Table of surface energy, work function and density of states near the Fermi level, films with (100) faces

Listed: surface energy, work function and density of states near the Fermi level of 10 films with (100) faces. All values were calculated with PW91 in SIESTA.

| crystal | crystal structure | film | surface energy (J/m²) | work function (eV) | DOS within 0.2 eV of the Fermi level (states/eV per atom) |
|---|---|---|---|---|---|
| TiW4(100) | C2/m | 12.8 Å | 3.5 | 4.0 | 0.7 |
| HfTiN(100) | Pmn2_1 | 4.7 Å | 2.5 | 3.0 | 1.0 |
| Ni3Mo(100) | Pmmn | 8.5 Å | 2.4 | 4.8 | 1.0 |
| TiCu(100) | P4/nmm | 9.4 Å | 2.2 | 3.1 | 0.9 |
| Al2CuAg(100) | Imm2 | 4.4 Å | 1.2 | 4.2 | 0.5 |
| TiPdSi2(100) | Pmn2_1 | 7.8 Å | 1.1 | 4.5 | 0.5 |
| MnO2(100) | rutile | 11.1 Å | 1.0 | 6.8 | 0.2 |
| CuAu3Sn4(100) | C2/m | 16.5 Å | 0.9 | 4.2 | 0.5 |
| LaCuSbO(100) | P4/nmm | 8.2 Å | 0.7 | 2.8 | 0.4 |
| Li2NiAuO4(100) | I-4m2 | 10.8 Å | 0.3 | 5.0 | 0.4 |

As a rule, the density of states near the Fermi level rises with the surface energy in this table. Against the tendency, the density of states near the Fermi level of TiW4(100) is lower than that of Ni3Mo(100) (0.7 states/eV per atom against 1.0 states/eV per atom), although TiW4(100) has the higher surface energy (3.5 J/m² against 2.4 J/m²). TiW4(100) has the highest surface energy (3.5 J/m²) and Li2NiAuO4(100) the lowest surface energy (0.3 J/m²). The 3 crystals that contain oxygen have a mean surface energy of 0.7 J/m², the others one of 2.0 J/m².